**Density, volume per atom and band gap for a set of crystals of three elements**

The table lists the density, volume per atom and band gap of 11 crystals of three elements, calculated with r2SCAN in the unnamed plane-wave code. The mean atomic mass in the table is not a result of the calculations. It follows directly from the chemical formula.

```
crystal         structure  density (g/cm³)  volume per atom (Å³)  mean atomic mass (u)  band gap (eV)
Mg2SO               P-4m2             2.43                  16.5                    24           2.19
Na2BrF               R-3m             3.21                  18.8                    36           3.80
Ga4PN3              I-42m             5.50                  13.3                    44           1.12
Ga3AsP2              Imm2             4.55                  21.0                    58           1.75
NaCaBr3  cubic perovskite             2.80                  35.9                    61           3.79
CuInS2       chalcopyrite             4.75                  21.2                    61           0.36
Ga4As3N             I-42m             5.58                  19.3                    65           0.53
HfPdCl3  cubic perovskite             5.81                  22.4                    78           0.00
Ba2SO              P4/mmm             4.78                  28.0                    81           1.96
LaPd3P              I-43m             8.72                  18.6                    98           0.00
CaPb3S4             Pm-3m             6.31                  26.0                    99           0.68
```

CuInS2 and Ba2SO have nearly the same density, 4.75 g/cm³ and 4.78 g/cm³, but their band gap differs clearly, 0.36 eV against 1.96 eV. A higher density generally goes with a smaller band gap, although not in every case.

A departure from this pattern appears for Na2BrF and Mg2SO. The density is higher for Na2BrF (3.21 g/cm³) than for Mg2SO (2.43 g/cm³), yet the band gap is larger for Na2BrF (3.80 eV) than for Mg2SO (2.19 eV). The same kind of deviation occurs for Ga4PN3 and CuInS2. Ga4PN3 shows the higher density of the two, 5.50 g/cm³ compared with 4.75 g/cm³. Its band gap is still larger than that of CuInS2, 1.12 eV compared with 0.36 eV.